Calcium-doped crystals: density of states near the Fermi level, change in volume per atom and substitution energy

This brief covers 19 calcium-doped crystals. Their density of states near the Fermi level, change in volume per atom and substitution energy were calculated with r2SCAN, run in the unnamed plane-wave code.

```
crystal       crystal structure                      defect  DOS within 0.4 eV of the Fermi level (states/eV per atom)  change in volume (%)  substitution energy (eV)
Co                          fcc  Ca-doped, cell of 27 atoms                                                      0.730                  4.08                      2.95
IrO2                   P4_2/mnm  Ca-doped, cell of 24 atoms                                                      0.523                  3.69                     −3.07
WSi2                     I4/mmm  Ca-doped, cell of 27 atoms                                                      0.181                  3.51                      3.83
Mg3Sc2Ru                 P4/mmm  Ca-doped, cell of 54 atoms                                                      0.423                  2.15                      0.25
ScNi2               cubic Laves  Ca-doped, cell of 24 atoms                                                      0.758                  1.43                      1.33
Y4ScAs5                    I4/m  Ca-doped, cell of 40 atoms                                                      0.131                  1.20                      0.63
YMgAg                     P-62m  Ca-doped, cell of 27 atoms                                                      0.779                  0.57                      0.20
YB4                      P4/mbm  Ca-doped, cell of 40 atoms                                                      0.117                  0.27                      0.96
SrPt2Si                  P6_222  Ca-doped, cell of 36 atoms                                                      0.359                 −0.54                     −0.03
Sr2TiFeO6                 Fm-3m  Ca-doped, cell of 40 atoms                                                      0.160                 −0.59                      0.33
La2Zn17                    R-3m  Ca-doped, cell of 38 atoms                                                      0.264                 −0.62                      0.94
Ba2ZrRuO6                P4/mmm  Ca-doped, cell of 40 atoms                                                      0.206                 −0.77                      0.70
Ba2Nb5O9                 P4/mmm  Ca-doped, cell of 32 atoms                                                      0.167                 −1.14                      0.93
Sr4Sn2BiSbP4               I4mm  Ca-doped, cell of 24 atoms                                                      0.259                 −1.24                      0.18
BaSi2                    P6/mmm  Ca-doped, cell of 36 atoms                                                      0.522                 −1.34                      0.53
LaBC                       I4mm  Ca-doped, cell of 24 atoms                                                      0.377                 −1.43                      1.63
Sr6TaO8                   Fm-3m  Ca-doped, cell of 30 atoms                                                      0.279                 −1.55                     −0.14
BaPtSi3                    I4mm  Ca-doped, cell of 25 atoms                                                      0.305                 −2.12                     −0.06
K2AuBr4                  P4/mmm  Ca-doped, cell of 28 atoms                                                      0.279                 −2.23                     −1.60
```

The highest density of states near the Fermi level belongs to Ca-doped YMgAg and the lowest density of states near the Fermi level to Ca-doped YB4. No clear link between the density of states near the Fermi level and the change in volume per atom appears in these data. A similar density of states near the Fermi level does not mean a similar change in volume per atom. For Ca-doped IrO2 and Ca-doped BaSi2 the density of states near the Fermi level is 0.523 states/eV per atom and 0.522 states/eV per atom, but the change in volume per atom is 3.69 % and −1.34 %. Only neutral defects are considered, with atoms exchanged with the pure elements.